# Volumes per atom of crystals that contain gallium

Calculated volumes per atom for 11 crystals that contain gallium follow. Method: PET-OMAD-S, program: UPET. Mean atomic mass is not a calculated result. It follows from the formula.

| crystal | structure | volume per atom (Å³) | mean atomic mass (u) |
|---|---|---|---|
| GaB3P2N2 | P3m1 | 10.143 | 24 |
| Ga2SiGeO7 | Cm | 11.032 | 32 |
| Sc2GaInN4 | Pmmm | 11.147 | 41 |
| YScGa2SbN5 | Imm2 | 14.337 | 47 |
| GaRu3Ge2 | P-6m2 | 16.343 | 86 |
| Al2Ga | P-3m1 | 16.562 | 41 |
| ZrHfGa | Ima2 | 19.428 | 113 |
| AlGaSe3 | Cm | 22.104 | 67 |
| Ga3AlAs4 | Cm | 22.779 | 67 |
| Al3Ga2Sb5 | C2 | 28.891 | 83 |
| Al2GaSb3 | Imm2 | 28.930 | 81 |

Crystals with a higher mean atomic mass mostly have a larger volume per atom as well. An exception: GaRu3Ge2 has a higher mean atomic mass than Ga3AlAs4 (86 u, 67 u), while its volume per atom of 16.343 Å³ is smaller than the 22.779 Å³ of Ga3AlAs4. Likewise, ZrHfGa does not follow the tendency when set against Al2GaSb3. Its mean atomic mass is higher (113 u compared with 81 u), and still its volume per atom is smaller (19.428 Å³ compared with 28.930 Å³).